Calculated mean nearest-neighbour distance and formation energy: crystals of space group F222

Here we have 9 crystals of space group F222, and for each one the table lists the mean nearest-neighbour distance and formation energy, all calculated with PBEsol in VASP 6.6.1.

| crystal | mean nearest-neighbour distance (Å) | formation energy (eV/atom) |
|---|---|---|
| Hf3Co4Ni2Si6 | 2.3449 | −0.8237 |
| Zn2CuAuSi2 | 2.4898 | 0.0808 |
| NbWSi4 | 2.5278 | −0.4693 |
| CdHgAs4 | 2.5324 | 0.0160 |
| Ta3SbSe16I2 | 2.5376 | −0.3840 |
| HfTaSi4 | 2.5781 | −0.5908 |
| Cd2CuAuSi2 | 2.6567 | 0.1542 |
| HfSiGe | 2.6614 | −0.5628 |
| LuVGe4 | 2.6740 | −0.2937 |

If we look down the formation energy column, Cd2CuAuSi2 has the highest formation energy, 0.1542 eV/atom, while Hf3Co4Ni2Si6 has the lowest formation energy, −0.8237 eV/atom. Sorting these crystals by mean nearest-neighbour distance tells us nothing clear about their formation energy.